### The elastic constant C11, elastic constant C12, volume per atom and transverse speed of sound of crystals with the antifluorite structure

Listed are 6 crystals with the antifluorite structure with their elastic constant C11, elastic constant C12, volume per atom and transverse speed of sound, each calculated with WC in SIESTA.

| crystal | C11 (GPa) | C12 (GPa) | volume per atom (Å³) | transverse speed of sound (km/s) |
|---|---|---|---|---|
| Ga2Au | 92 | 75 | 19.313 | 1.3 |
| Ga2Pt | 139 | 108 | 17.660 | 1.3 |
| Zn2Ge | 85 | 66 | 17.502 | 1.7 |
| Al2Au | 149 | 90 | 18.418 | 2.3 |
| Mg2Ge | 119 | 23 | 21.757 | 3.9 |
| Mg2Si | 125 | 26 | 21.531 | 4.9 |

The transverse speed of sound and the elastic constant C12 tend to move in opposite directions across the table. An exception is Al2Au: its transverse speed of sound is higher than that of Ga2Au (2.3 km/s against 1.3 km/s), yet its elastic constant C12 is higher (90 GPa against 75 GPa).